Calculations with PBE, performed in VASP, provide the volume per atom, Debye temperature and lattice parameter c of the 9 crystals of space group P-4m2 that contain carbon gathered in the following table.

```
crystal  volume per atom (Å³)  elastic Debye temperature (K)   c (Å)
GeSiC2                  11.32                            876  4.4860
HfSiC2                  13.23                            348  4.8213
SiC3                     8.08                           1447  4.1116
TiSiC2                  11.87                            617  4.6387
NbSiC2                  12.48                            453  4.8268
GeC3                     8.71                           1050  4.2543
TaSiC2                  12.51                            409  4.7914
MoSiC2                  11.87                            528  4.8095
SnC3                    10.41                            682  4.6708
```

The highest Debye temperature in the table belongs to SiC3 (1447 K), and the lowest to HfSiC2 (348 K). Crystals with a larger volume per atom tend to have a lower Debye temperature. An example of an exception is provided by GeSiC2 and SnC3. The volume per atom is larger for GeSiC2 (11.32 Å³) than for SnC3 (10.41 Å³), but the Debye temperature is higher for GeSiC2, at 876 K against 682 K. The series SiC3 1447 K, GeC3 1050 K, SnC3 682 K shows the Debye temperature falling at every step as one element descends its group.